**Computed volume per atom and density for crystals that contain silver**

Below are 14 crystals that contain silver. The columns give their volume per atom and density. These values come from PET-MAD-S 1.6 calculations in UPET 0.3.1. The mean atomic mass is a property of the formula. The calculations do not produce it.

```json
[
  {"crystal": "K3Cr2AgO8", "structure": "P-3m1", "mean atomic mass (u)": 33, "volume per atom (Å³)": 15.81, "density (g/cm³)": 3.43},
  {"crystal": "AgP2", "structure": "P2_1/c", "mean atomic mass (u)": 57, "volume per atom (Å³)": 18.98, "density (g/cm³)": 4.95},
  {"crystal": "Ta2Nb2Al10CuAg", "structure": "I4/mmm", "mean atomic mass (u)": 62, "volume per atom (Å³)": 15.79, "density (g/cm³)": 6.50},
  {"crystal": "Ag10P2S8ICl3", "structure": "Cm", "mean atomic mass (u)": 68, "volume per atom (Å³)": 22.11, "density (g/cm³)": 5.10},
  {"crystal": "AgCl", "structure": "rock salt", "mean atomic mass (u)": 72, "volume per atom (Å³)": 21.45, "density (g/cm³)": 5.55},
  {"crystal": "InAgPBr", "structure": "I2_12_12_1", "mean atomic mass (u)": 83, "volume per atom (Å³)": 28.49, "density (g/cm³)": 4.86},
  {"crystal": "SrAgAs", "structure": "P6_3/mmc", "mean atomic mass (u)": 90, "volume per atom (Å³)": 24.85, "density (g/cm³)": 6.02},
  {"crystal": "Ag2Se", "structure": "antifluorite", "mean atomic mass (u)": 98, "volume per atom (Å³)": 21.91, "density (g/cm³)": 7.45},
  {"crystal": "ZrAg", "structure": "R-3m", "mean atomic mass (u)": 100, "volume per atom (Å³)": 20.42, "density (g/cm³)": 8.10},
  {"crystal": "Ag2GePbSe4", "structure": "I-4", "mean atomic mass (u)": 101, "volume per atom (Å³)": 28.91, "density (g/cm³)": 5.83},
  {"crystal": "LaZnAg", "structure": "P-6m2", "mean atomic mass (u)": 104, "volume per atom (Å³)": 23.53, "density (g/cm³)": 7.34},
  {"crystal": "InCuAg5Sn", "structure": "Pm", "mean atomic mass (u)": 105, "volume per atom (Å³)": 17.83, "density (g/cm³)": 9.73},
  {"crystal": "In2Ag2Te3Se", "structure": "C2", "mean atomic mass (u)": 113, "volume per atom (Å³)": 32.43, "density (g/cm³)": 5.81},
  {"crystal": "AgW", "structure": "Cmmm", "mean atomic mass (u)": 146, "volume per atom (Å³)": 16.43, "density (g/cm³)": 14.74}
]
```

Of all crystals here, AgW has the highest density. Its value is 14.74 g/cm³. The lowest density is that of K3Cr2AgO8, at 3.43 g/cm³. Crystals with a higher mean atomic mass mostly have a higher density as well. This is a tendency, not a strict rule. An exception: In2Ag2Te3Se has a mean atomic mass of 113 u, above the 98 u of Ag2Se. Its density, 5.81 g/cm³, is lower than the 7.45 g/cm³ of Ag2Se. Compare In2Ag2Te3Se with Ag2Se. Each atom of In2Ag2Te3Se occupies 32.43 Å³. Each atom of Ag2Se occupies 21.91 Å³. This difference more than makes up for the heavier atoms of In2Ag2Te3Se. It is the reason In2Ag2Te3Se is less dense. InAgPBr and Ta2Nb2Al10CuAg likewise go against the tendency. The mean atomic mass of InAgPBr (83 u) is higher than that of Ta2Nb2Al10CuAg (62 u). Even so, the density of InAgPBr (4.86 g/cm³) is lower than that of Ta2Nb2Al10CuAg (6.50 g/cm³). The atoms of InAgPBr are heavier than those of Ta2Nb2Al10CuAg. Yet InAgPBr is the less dense of the two. Its atoms take up more room, with 28.49 Å³ per atom against 15.79 Å³. Density is the mean atomic mass over the volume per atom. So the larger volume explains the result.